Crystals that contain manganese: volume per atom and Poisson's ratio

Below are volume per atom and Poisson's ratio for 20 crystals that contain manganese. These are calculated values, obtained with SevenNet-0 in SevenNet.

| crystal | structure | volume per atom (Å³) | Poisson's ratio |
|---|---|---|---|
| LiMn2InO4 | Pmm2 | 11.286 | 0.3094 |
| MnFeNi9Pt | P4mm | 11.412 | 0.3639 |
| MnCoNi5Ir | Pmmm | 11.511 | 0.3562 |
| Na2V3MnO8 | R3 | 11.946 | 0.3546 |
| MnNi | P4/mmm | 12.399 | 0.4084 |
| MnFeCoPt | Pmmm | 12.439 | 0.3587 |
| MnCoNiPd | Pmm2 | 12.609 | 0.3114 |
| Mn2FePt | P4/mmm | 13.050 | 0.2788 |
| MnFe2Ni2Pt3 | Pmm2 | 13.255 | 0.3413 |
| MnZn3 | Cu3Au type | 13.809 | 0.3803 |
| MnAlSi | P4/nmm | 13.895 | 0.4195 |
| MnNi2Pd3Ge3 | Amm2 | 14.302 | 0.4158 |
| ZrMn2 | cubic Laves | 14.506 | 0.4532 |
| ErMn2AlAs | I4mm | 16.516 | 0.3545 |
| SrMnNiAs2 | I-4m2 | 19.169 | 0.3130 |
| MgMnSe2 | Fd-3m | 20.745 | 0.3090 |
| MnCdSe2 | I4_1/amd | 21.946 | 0.3296 |
| SrMnAgAs2 | I-4m2 | 22.822 | 0.3850 |
| MnCdS2 | I-42d | 23.949 | 0.3677 |
| MnPb3Te2Se2 | Pm | 31.799 | 0.3084 |

For these crystals, the volume per atom and the Poisson's ratio appear unrelated. The largest volume per atom is found for MnPb3Te2Se2, with 31.799 Å³. The smallest is found for LiMn2InO4, with 11.286 Å³.